### Table of density, elastic constant C44 and lattice parameter a: crystals with the rock-salt structure that contain sulfur

The table lists density, elastic constant C44 and lattice parameter a for 6 crystals with the rock-salt structure that contain sulfur, calculated with SevenNet-0 in SevenNet 0.13.0.

\begin{tabular}{lrrr}
\hline
crystal & density (g/cm³) & C44 (GPa) & a (Å) \\
\hline
PbS & 7.3 & 14 & 6.01 \\
CoS & 5.9 & 18 & 4.68 \\
LaS & 5.6 & 13 & 5.88 \\
SnS & 5.0 & 10 & 5.85 \\
YS & 4.7 & 13 & 5.54 \\
GeS & 4.3 & 9 & 5.45 \\
\hline
\end{tabular}

Density ranges from 4.3 g/cm³ for GeS to 7.3 g/cm³ for PbS. Crystals with a higher density mostly have a higher elastic constant C44 as well.

Compare PbS with CoS. With 7.3 g/cm³, PbS has the higher density (against 5.9 g/cm³), yet its elastic constant C44 of 14 GPa is lower than the 18 GPa of CoS. Density rises at each step down the group: GeS 4.3 g/cm³, SnS 5.0 g/cm³, PbS 7.3 g/cm³.